Collected below are 8 crystals that contain potassium and their density and volume per atom, each value the result of a PBE calculation in VASP 6.6.1.

| crystal | density (g/cm³) | volume per atom (Å³) |
|---|---|---|
| K3Te2 (P6/mmm) | 1.872 | 66.09 |
| KAl (Fd-3m) | 1.928 | 28.45 |
| KTaO2 (P-4m2) | 5.295 | 19.76 |
| KLi (Fd-3m) | 0.918 | 41.62 |
| KSbF3 (cubic perovskite) | 3.550 | 20.38 |
| K4Ag (Pm-3m) | 1.069 | 82.09 |
| KBr (zinc blende) | 1.912 | 51.67 |
| KMoC (P4/nmm) | 2.791 | 29.16 |

By and large, the higher the density, the smaller the volume per atom. K3Te2 and KLi go against this tendency. K3Te2 has the higher density (1.872 g/cm³ against 0.918 g/cm³), yet its volume per atom is larger than that of KLi: 66.09 Å³ compared with 41.62 Å³. Despite the larger volume per atom of K3Te2, its density exceeds that of KLi. The reason is that its atoms average 74.5 u, compared with 23.0 u for KLi. Looking at density alone, KTaO2 leads with 5.295 g/cm³, and KLi trails with 0.918 g/cm³.